# The density, band gap and volume per atom of crystals that contain zinc

For this report I calculated the density, band gap and volume per atom of 18 crystals that contain zinc with PBEsol+U, using VASP 6.6.1, and the results are collected in the table. I added the mean atomic mass for comparison. It is taken from the formula and is not an output of the calculations.

```
crystal          structure  density (g/cm³)  band gap (eV)  mean atomic mass (u)  volume per atom (Å³)
ZnCdW2O8                P2            7.995            3.0                    56                 11.66
ScZnInO4               R3m            5.529            1.7                    41                 12.41
ScZnGaO4               R3m            5.220            2.8                    35                 11.09
MgZnIr4O8            F-43m           10.284            0.8                    70                 11.38
ZnCd2SeS2             Imm2            5.084            1.2                    72                 23.59
TiZnSb2S6               R3            4.386            0.7                    55                 20.79
Zn4CdSe4S             Imm2            5.407            1.4                    72                 22.17
ZnAl4CdO8            F-43m            4.920            3.3                    30                  9.97
ZnGa4CdO8            F-43m            6.362            2.1                    42                 10.90
ZnCd2Br4F2          P4/mmm            4.462            1.3                    72                 26.79
LiZnAs        half-Heusler            4.858            0.9                    49                 16.77
ZnPbTe2              P-4m2            6.117            0.2                   132                 35.82
Mg5ZnO6               C2/m            4.214            4.0                    24                  9.29
ZnCoF4                Cmmm            4.944            3.0                    33                 11.21
ZnCdSeS               P3m1            5.156            0.7                    72                 23.25
ZnSiO3                Imm2            5.537            3.3                    28                  8.48
ZnAl2Ga2CdO8          Imm2            5.677            2.6                    36                 10.43
ZnPbS2                P3m1            5.623            0.7                    84                 24.86
```

When I compared the volume per atom with the mean atomic mass, a larger volume per atom was most of the time linked to a higher mean atomic mass. An example that breaks the pattern is LiZnAs compared with MgZnIr4O8. Its volume per atom (16.77 Å³) is larger than that of MgZnIr4O8 (11.38 Å³), and still its mean atomic mass (49 u) is lower than the 70 u of MgZnIr4O8.

ZnCoF4 and ZnGa4CdO8 also do not follow the pattern. With 11.21 Å³, ZnCoF4 has the larger volume per atom of the two (ZnGa4CdO8 has 10.90 Å³), but its mean atomic mass is lower: 33 u for ZnCoF4 and 42 u for ZnGa4CdO8. Of all the crystals in the table, ZnPbTe2 has the largest volume per atom (35.82 Å³) and ZnSiO3 the smallest (8.48 Å³).